## Maximum atomic spin moment and gap between filled and empty levels for a set of point defects in crystals that contain hafnium

The table below lists the maximum atomic spin moment and gap between filled and empty levels of 7 point defects in crystals that contain hafnium, all calculated with PBE0 in VASP 6.6.1. All structures had first been relaxed with r2SCAN, and these relaxed structures were then used for the calculations.

```
crystal     crystal structure                             defect  max. spin moment of an atom (μB)  gap between filled and empty levels (eV)
ZrHfTiGeO8                I-4  Cu interstitial, cell of 25 atoms                               0.9                                     2.569
HfTiO4                 Pmc2_1       Ti vacancy, cell of 23 atoms                               0.8                                     2.701
HfSnO4                   Pmma                            6.25% N                               0.6                                     3.594
Zr2HfTiO8                C222                            12.5% N                               0.5                                     2.884
Hf3SiO8                  Immm         Sb-doped, cell of 48 atoms                               0.3                                     1.512
ZrHfGe2O8                 I-4                             25% Ga                               0.1                                     0.000
HfSiC2                   P3m1          P-doped, cell of 32 atoms                               0.1                                     1.034
```

On the whole, crystals with a larger maximum atomic spin moment also have a larger gap between filled and empty levels, although the pattern is not perfect. One exception concerns the Cu interstitial in ZrHfTiGeO8 and HfSnO4 with 6.25% N. The maximum atomic spin moment is larger for the Cu interstitial in ZrHfTiGeO8 (0.9 μB) than for HfSnO4 with 6.25% N (0.6 μB), while the gap between filled and empty levels of the Cu interstitial in ZrHfTiGeO8, at 2.569 eV, is smaller than that of HfSnO4 with 6.25% N, at 3.594 eV.

If the table is split into the 3 crystals that contain titanium and the remainder, the mean gap between filled and empty levels is 2.718 eV for the first group and 1.535 eV for the second. Of the crystals in the table, HfSnO4 with 6.25% N has the largest gap between filled and empty levels (3.594 eV) and ZrHfGe2O8 with 25% Ga has the smallest gap between filled and empty levels (0.000 eV).